Values of volume per atom, band gap and density for crystals that contain caesium

Here we look at 6 crystals that contain caesium. For each one the table gives volume per atom, band gap and density, calculated with AM05 using VASP.

```
crystal,structure,volume per atom (Å³),band gap (eV),density (g/cm³)
Cs2CuAuO2,C2/m,28.567,1.35,5.409
CsYCdN2,P-4m2,24.273,0.30,4.956
Cs2YAgI6,Fm-3m,43.281,2.44,4.696
CsSnI3,cubic perovskite,48.262,0.32,4.351
CsSnBr3,Pnma,38.180,2.32,4.274
CsO2,I4/mmm,23.459,0.00,3.891
```

- The band gap is largest for Cs2YAgI6 (2.44 eV) and smallest for CsO2 (0.00 eV).
- For most crystals here, the volume per atom and the band gap change in the same direction. A larger volume per atom usually comes with a larger band gap.
- Not every pair fits. Compare CsSnI3 (volume per atom 48.262 Å³, band gap 0.32 eV) with CsSnBr3 (volume per atom 38.180 Å³, band gap 2.32 eV). The volume per atom is larger for CsSnI3, and yet the band gap is smaller.